# Calculated lattice parameter c and volume per atom of crystals of space group Cc that contain tellurium

For each of the 9 crystals of space group Cc that contain tellurium below, the lattice parameter c and volume per atom were calculated with PET-OMat-S, using UPET.

\begin{tabular}{lrr}
\hline
crystal & c (Å) & volume per atom (Å³) \\
\hline
MgCd3Te4 & 8.9338 & 35.870 \\
Cd4Te3Se & 8.8368 & 34.674 \\
ZnCdHgTe3 & 7.9604 & 34.101 \\
Ga2Te3 & 7.3378 & 33.114 \\
CdAg2SnTe3S & 9.0231 & 32.211 \\
Cd3TeSeS & 7.6527 & 30.549 \\
Cu2SnTe3 & 7.6080 & 29.422 \\
MgZnTeSe & 7.4173 & 28.448 \\
AlAgTeSe & 7.1998 & 28.253 \\
\hline
\end{tabular}

The volume per atom ranges from 28.253 Å³ for AlAgTeSe to 35.870 Å³ for MgCd3Te4. As a rule, though not always, a larger volume per atom comes with a larger lattice parameter c. Compare Cd4Te3Se and CdAg2SnTe3S: the volume per atom is larger for Cd4Te3Se (34.674 Å³ as opposed to 32.211 Å³), yet the lattice parameter c of Cd4Te3Se is smaller, at 8.8368 Å against 9.0231 Å.